**A table of crystals of the NiAs type with minimum optical phonon frequency, lattice parameter a and Drude plasma energy**

The table below has 10 crystals of the NiAs type in it. The columns are minimum optical phonon frequency, lattice parameter a and Drude plasma energy. None of it is measured. It all comes from PBEsol runs in the unnamed code.

```
crystal  min. optical phonon at Γ (cm⁻¹)   a (Å)  Drude plasma energy (eV)
ZrS                                  179  3.3568                      3.76
NbCu                                 139  3.9845                      2.91
NiSn                                 138  3.9293                      7.02
ZrTe                                 129  3.6889                      2.69
PdSn                                 110  4.0744                      7.32
NiS                                   94  3.4059                      4.68
PdSe                                  87  3.8207                      5.08
CdAu                                  84  4.2858                      7.27
PtSn                                  77  4.1278                      7.28
PtGe                                  52  3.8204                      7.42
```

Which crystal has the highest Drude plasma energy? That's PtGe, at 7.42 eV. The lowest belongs to ZrTe, at 2.69 eV. The minimum optical phonon frequency and the Drude plasma energy mostly pull in opposite directions. The crystals with the higher minimum optical phonon frequency tend to have the lower Drude plasma energy. The trend isn't perfect. Compare ZrS with ZrTe. Minimum optical phonon frequency: 179 cm⁻¹ and 129 cm⁻¹. Drude plasma energy: 3.76 eV and 2.69 eV. So ZrS has the higher minimum optical phonon frequency, but its Drude plasma energy is higher.